Point defects in crystals that contain oxygen: outward shift of the neighbours and gap between filled and empty levels

This table records the outward shift of the neighbours and gap between filled and empty levels calculated for 6 point defects in crystals that contain oxygen. VASP was used with PBEsol throughout.

| crystal | crystal structure | defect | mean outward shift of neighbours (Å) | gap between filled and empty levels (eV) |
|---|---|---|---|---|
| MgZn4CdO6 | P3m1 | Mg-on-Zn antisite (site 4 of 4), cell of 36 atoms | −0.008 | 0.3 |
| Ga4SiSnO10 | Amm2 | O vacancy (site 4 of 6), cell of 47 atoms | −0.044 | 1.6 |
| AlCuO2 | P6_3/mmc | Al-on-Cu antisite, cell of 32 atoms | 0.028 | 0.0 |
| Ca3SiO | Imma | Ca vacancy (11-fold site), cell of 29 atoms | 0.087 | 0.0 |
| MgZn2O3 | I-4m2 | Mg vacancy, cell of 29 atoms | 0.202 | 0.0 |
| LaAlO3 | Cmcm | Al vacancy (site 2 of 2), cell of 29 atoms | 0.085 | 0.1 |

Where the gap between filled and empty levels was larger, the outward shift of the neighbours was usually smaller. The tendency did not hold for the Al vacancy in LaAlO3 and the Al-on-Cu antisite in AlCuO2. The Al vacancy in LaAlO3 had a gap between filled and empty levels of 0.1 eV and an outward shift of the neighbours of 0.085 Å, while the Al-on-Cu antisite in AlCuO2 had 0.0 eV and 0.028 Å, so the larger gap between filled and empty levels came with the larger outward shift of the neighbours.